## Maximum zone-centre phonon frequency without LO shift, density of states near the Fermi level and minimum optical phonon frequency for a set of crystals of space group Cm that contain antimony

The maximum zone-centre phonon frequency without LO shift, density of states near the Fermi level and minimum optical phonon frequency given here for 6 crystals of space group Cm that contain antimony came from PBEsol calculations run in VASP. Unlike the other columns, the mean atomic mass came directly from the formula of each crystal.

```
crystal    mean atomic mass (u)  max. phonon at Γ, no LO shift (cm⁻¹)  DOS within 0.2 eV of the Fermi level (states/eV per atom)  min. optical phonon at Γ (cm⁻¹)
GaAlSb2                      85                                   245                                                      0.390                               49
Al2GaSb2N                    64                                   634                                                      0.127                               49
Al2SbAs                      63                                   282                                                      0.363                               49
MgIn2Sb                      94                                   232                                                      0.322                               48
GaInSb2                     107                                   146                                                      0.393                               42
BiSbTe2S                    124                                   213                                                      0.124                               35
```

In most pairs of crystals, the one with the higher mean atomic mass had the lower maximum zone-centre phonon frequency without LO shift. Not every pair followed it. Al2GaSb2N had a higher mean atomic mass than Al2SbAs (64 u against 63 u), but a maximum zone-centre phonon frequency without LO shift of 634 cm⁻¹, which was higher than the 282 cm⁻¹ of Al2SbAs.